### Densities of states near the Fermi level for a set of crystals of space group P-6m2

The 15 crystals of space group P-6m2 in the table are listed with their densities of states near the Fermi level. These were obtained from calculations with r2SCAN in VASP 6.6.1. The geometries come from an earlier relaxation with PBEsol. The mean atomic mass comes from the formula alone, not from the calculations.

<table>
<tr><th>crystal</th><th>DOS within 0.2 eV of the Fermi level (states/eV per atom)</th><th>mean atomic mass (u)</th></tr>
<tr><td>Pd4GePb</td><td>0.467</td><td>117.58</td></tr>
<tr><td>SnBiF</td><td>0.433</td><td>115.56</td></tr>
<tr><td>HfPd4Ge</td><td>0.546</td><td>112.80</td></tr>
<tr><td>TiPd4Ge</td><td>0.688</td><td>91.03</td></tr>
<tr><td>Cu4Te3Se</td><td>0.401</td><td>89.49</td></tr>
<tr><td>NbW4C5</td><td>0.242</td><td>88.83</td></tr>
<tr><td>In2Ni3Cu</td><td>0.501</td><td>78.21</td></tr>
<tr><td>RuWCN</td><td>0.640</td><td>77.73</td></tr>
<tr><td>ScAl2Sb3</td><td>0.367</td><td>77.37</td></tr>
<tr><td>WMoN2</td><td>0.517</td><td>76.95</td></tr>
<tr><td>TiWN2</td><td>0.174</td><td>64.93</td></tr>
<tr><td>Mn2CoNiGe2</td><td>0.525</td><td>62.13</td></tr>
<tr><td>Zr2SnO3</td><td>0.523</td><td>58.19</td></tr>
<tr><td>K6CO</td><td>0.467</td><td>32.82</td></tr>
<tr><td>Li2VAgO4</td><td>0.189</td><td>29.59</td></tr>
</table>

No clear connection between the density of states near the Fermi level and the mean atomic mass can be seen here.